Computed ionisation energy and band gap for films with (001) faces

Calculations with PBEsol in VASP 6.6.1 provided the ionisation energy and band gap of 6 films with (001) faces, which are listed in the table below.

```
crystal,crystal structure,film,ionisation energy (eV),band gap (eV)
Ge(001),diamond,"9.9 Å, H-capped",4.7,1.050
LaBiO4(001),–,"10 Å, O at the surface",5.8,0.615
RbReO4(001),I4_1/a,16.2 Å,7.5,4.229
RbHgSe(001),–,"7 Å, Rb at the surface",2.9,0.943
PbF2(001),P4_12_12,8.0 Å,6.5,4.447
BaCl2(001),–,"9 Å, Cl at the surface",6.9,5.289
```

With 7.5 eV, the ionisation energy of RbReO4(001) is the highest in the table. That of RbHgSe(001), 2.9 eV, is the lowest. In general, a larger band gap goes with a higher ionisation energy, although the trend is not strict. One counterexample is Ge(001), whose band gap of 1.050 eV is larger than that of LaBiO4(001) (0.615 eV). Its ionisation energy of 4.7 eV is nevertheless lower than the 5.8 eV found for LaBiO4(001).